# Computed mean nearest-neighbour distance and minimum direct gap of crystals that contain nitrogen

For 9 crystals that contain nitrogen, the mean nearest-neighbour distance and minimum direct gap given here were computed at the PBE+D3 level using VASP 6.6.1.

\begin{tabular}{lrr}
\hline
crystal & mean nearest-neighbour distance (Å) & minimum direct gap (eV) \\
\hline
SnH5CN2Cl3 (Amm2) & 1.56 & 1.61 \\
Si3N4 (P6\_3/m) & 1.74 & 4.47 \\
ZnSiN2 (R3m) & 1.78 & 0.66 \\
AlBPN (P-6m2) & 1.83 & 0.58 \\
MgGeN2 (P3m1) & 1.88 & 0.18 \\
AlN (wurtzite) & 1.89 & 4.18 \\
GaAlN2 (Pmc2\_1) & 1.91 & 2.96 \\
GaAlN2 (P-4m2) & 1.91 & 2.77 \\
GaIn2N3 (P-3m1) & 2.25 & 0.51 \\
\hline
\end{tabular}

The minimum direct gap is largest for Si3N4 and smallest for MgGeN2, with values of 4.47 eV and 0.18 eV respectively. The mean nearest-neighbour distance and the minimum direct gap appear to be unrelated for the crystals considered here. Although their mean nearest-neighbour distances are almost equal, at 1.88 Å and 1.89 Å, MgGeN2 and AlN differ markedly in minimum direct gap: 0.18 eV against 4.18 eV.